### Calculated distance to the site's neighbours and change in volume per atom of point defects in crystals that contain ruthenium

Values of distance to the site's neighbours and change in volume per atom are given for 14 point defects in crystals that contain ruthenium. They were obtained from PBEsol calculations run in GPAW.

```
crystal      crystal structure                                           defect  mean distance to neighbours (Å)  change in volume (%)
LaCeRu4                  F-43m                       Ba-doped, cell of 24 atoms                           3.2646                   2.0
Li2RuSb2                  Cmcm                                         12.5% Sn                           2.9941                  −0.5
Co2NiRuSi8              P4/mmm                       Ga-doped, cell of 24 atoms                           2.5384                   4.2
RuGe                 CsCl type                       Au-doped, cell of 32 atoms                           2.7024                   1.7
Al2RhRu                 P4/mmm                                         12.5% Au                           2.6591                   0.9
Al5Rh2Ru3                 C2/m                                           10% Sn                           2.6302                   2.4
Ru                         fcc                       Au-doped, cell of 27 atoms                           2.7290                   1.0
Ru4Mo                    P-6m2                                         12.5% Co                           2.6199                  −1.8
AlRu                 CsCl type                       Ag-doped, cell of 32 atoms                           2.6705                   0.8
IrRu5                    P-6m2                                           20% Ag                           2.7831                   4.1
Ni2Ir3RuSi3               P3m1                       Ag-doped, cell of 36 atoms                           2.6669                   0.9
RuWP2                   Pmn2_1                                           25% Zr                           2.5899                   4.4
Pt3Ru5                   P-6m2                                         16.7% Au                           2.8058                   1.0
TiNbRu2                 P4/mmm  12.5% Ag, +1% biaxial strain in the (001) plane                           2.7774                   0.2
```

No trend linking distance to the site's neighbours to change in volume per atom is evident in the data. Similar distance to the site's neighbours does not imply similar change in volume per atom: IrRu5 with 20% Ag and Pt3Ru5 with 16.7% Au have values of distance to the site's neighbours of 2.7831 Å and 2.8058 Å, yet values of change in volume per atom of 4.1 % and 1.0 %.